A table of refractive index, density and static permittivity for crystals that contain indium

Each row is one of 6 crystals that contain indium, and the columns give its refractive index, density and static permittivity as calculated with PBE using VASP 6.6.1.

\begin{tabular}{lrrr}
\hline
crystal & long-wavelength refractive index & density (g/cm³) & static relative permittivity \\
\hline
YScAlInN4 (P2/m) & 2.9 & 5.78 & 44 \\
LiInO2 (I4\_1/amd) & 2.1 & 5.60 & 26 \\
ScInCu2O4 (P2/m) & 2.4 & 5.30 & 12 \\
Al2GaInN4 (Pm) & 2.4 & 5.03 & 11 \\
ScAl2InN4 (I-4) & 2.5 & 4.38 & 11 \\
Cs2NaInCl6 (Fm-3m) & 1.7 & 3.30 & 9 \\
\hline
\end{tabular}

Start with the extremes: the density is highest for YScAlInN4, at 5.78 g/cm³, and lowest for Cs2NaInCl6, at 3.30 g/cm³. There is a clear tendency in the table. Crystals whose density is higher usually have a static permittivity that is higher.